**Results for the minimum direct gap, electron affinity and ionisation energy of films that contain magnesium**

Using CP2K and PBE, we determined the minimum direct gap, electron affinity and ionisation energy of 8 films that contain magnesium. The table summarizes these results. All calculations used structures previously relaxed with PBEsol.

| crystal | crystal structure | film | minimum direct gap (eV) | electron affinity (eV) | ionisation energy (eV) |
|---|---|---|---|---|---|
| CaMgO4(001) | P2_1/c | 7.8 Å | 3.198 | 1.353 | 4.43 |
| Mg3ZnO4(110) | P4/mmm | 8.5 Å | 2.817 | 2.448 | 4.86 |
| Mg5Zn5Te4Se6(11-20) | – | 10 Å, Te at the surface | 2.280 | 3.387 | 5.67 |
| MgGaInO4(11-20) | R3m | 8.4 Å | 1.834 | 4.225 | 6.05 |
| Mg2AsI(11-20) | P3m1 | 8.2 Å | 1.332 | 3.643 | 4.88 |
| MgZnCdO3(010) | Cm | 10.0 Å | 1.319 | 4.359 | 5.64 |
| MgPbSeS(11-20) | R3m | 6.0 Å | 0.854 | 3.563 | 4.42 |
| Mg4SiGe(11-20) | R-3m | 11.2 Å | 0.160 | 3.786 | 3.95 |

The calculations placed CaMgO4(001) at the top of the range in minimum direct gap, with 3.198 eV, and Mg4SiGe(11-20) at the bottom, with 0.160 eV. Across the table, the electron affinity mostly decreased where the minimum direct gap increased.

Against this tendency, the minimum direct gap of MgGaInO4(11-20) (1.834 eV) exceeded that of MgPbSeS(11-20) (0.854 eV), while the electron affinity of MgGaInO4(11-20), at 4.225 eV, was larger than that of MgPbSeS(11-20), at 3.563 eV. For the 4 crystals that contain oxygen, the mean minimum direct gap came to 2.292 eV. For the remaining crystals it came to 1.156 eV.